**Crystals that contain carbon: calculated formation energy, minimum direct gap and volume per atom**

Listed below are 8 crystals that contain carbon together with their formation energy, minimum direct gap and volume per atom, as calculated with PBE in CP2K 2026.2. It should be kept in mind that the mean atomic mass follows from the formula alone and is not a computed result.

```
crystal            formation energy (eV/atom)  mean atomic mass (u)  minimum direct gap (eV)  volume per atom (Å³)
Ti2Si3C5 (R3m)                          -0.13                  24.0                    0.740                  11.5
CO2 (P6_422)                            -0.52                  14.7                    6.110                   8.3
Rb2CO3 (P6_3/mcm)                       -1.65                  38.5                    3.635                  18.3
Si4GeC5 (I-4)                           -0.13                  24.5                    2.310                  10.8
Sn2CO6 (C2)                             -1.07                  38.4                    1.962                  13.5
Si3Sn2C5 (R3m)                           0.41                  38.2                    2.377                  12.8
Lu3C2I (P-3m1)                          -0.73                 112.6                    0.418                  19.5
SnCO4 (C2/m)                            -0.88                  32.5                    1.176                  13.9
```

In this set, no crystal exceeds Lu3C2I in volume per atom (19.5 Å³), and none falls below CO2 (8.3 Å³). Crystals with a larger volume per atom mostly show a higher mean atomic mass too, even if a few do not follow this pattern. A counterexample is provided by Ti2Si3C5 and Si4GeC5. With a volume per atom of 11.5 Å³, Ti2Si3C5 lies above Si4GeC5 at 10.8 Å³, but its mean atomic mass, at 24.0 u, is lower than the 24.5 u found for Si4GeC5. With PBE, the volumes are usually a little larger than measured, and the densities correspondingly a little too low.